### Bulk modulus, mean nearest-neighbour distance, Young's modulus and minimum optical phonon frequency in a set of crystals of space group Imm2 that contain platinum

Here we look at 11 crystals of space group Imm2 that contain platinum. Their bulk modulus, mean nearest-neighbour distance, Young's modulus and minimum optical phonon frequency were calculated with PET-OMat-S, using UPET, and are given in the table.

```
crystal      bulk modulus (GPa)  mean nearest-neighbour distance (Å)  Young's modulus (GPa)  min. optical phonon at Γ (cm⁻¹)
PtGe2Te2Se                 40.3                                 2.60                     46                               37
NbNiPt                    215.9                                 2.71                    225                              129
NiPtRuSi6                 151.7                                 2.39                     97                               85
VNiPt                     222.1                                 2.60                    249                              140
NiPtW                     269.0                                 2.66                    287                              116
CoPdPt                    175.5                                 2.66                    194                              113
GdZn2AgPt2                112.8                                 2.72                    121                               71
AlCuPt                    163.8                                 2.62                    150                              120
CoPtRuSi6                 148.8                                 2.35                    148                               83
MnPtTe2                    69.7                                 2.80                     47                               45
Lu3CoPt2Bi3                87.3                                 2.79                    123                               70
```

In general, the bulk modulus and the minimum optical phonon frequency go up together, although not in every case. NiPtW and NbNiPt depart from this pattern. The bulk modulus is higher for NiPtW (269.0 GPa) than for NbNiPt (215.9 GPa), yet the minimum optical phonon frequency of NiPtW, at 116 cm⁻¹, is lower than the 129 cm⁻¹ found for NbNiPt. The highest minimum optical phonon frequency we found belongs to VNiPt, at 140 cm⁻¹. The lowest belongs to PtGe2Te2Se, at 37 cm⁻¹.